For 11 crystals of space group I4/mcm, the table gives band gap and volume per atom. The values come from PBE calculations that I run in Quantum ESPRESSO.

| crystal | band gap (eV) | volume per atom (Å³) |
|---|---|---|
| TlTe | 0.000 | 34.19 |
| KPb2Br5 | 3.004 | 33.76 |
| KSn2Br5 | 2.368 | 33.67 |
| KGe2Br5 | 2.114 | 32.56 |
| NaAlTe2 | 1.252 | 29.65 |
| Zr2Ga | 0.000 | 20.45 |
| MnSn2 | 0.000 | 20.21 |
| Ba3TiO5 | 2.858 | 18.20 |
| Ba3GeO5 | 2.842 | 17.92 |
| Al3Mo5 | 0.000 | 15.43 |
| Cr5B3 | 0.000 | 9.18 |

- Of all the crystals here, TlTe comes out with the largest volume per atom (34.19 Å³), while Cr5B3 has the smallest (9.18 Å³).
- Here the volume per atom and the band gap seem unrelated, at least in any way the table makes clear.
- The mean volume per atom is 33.33 Å³ among the crystals that contain potassium (there are 3) and 20.65 Å³ among the others.
- With one element going down a group (KGe2Br5 32.56 Å³, KSn2Br5 33.67 Å³, KPb2Br5 33.76 Å³), the volume per atom rises step by step.

With PBE, volumes are usually a little above the measured values, so the densities are a little too low.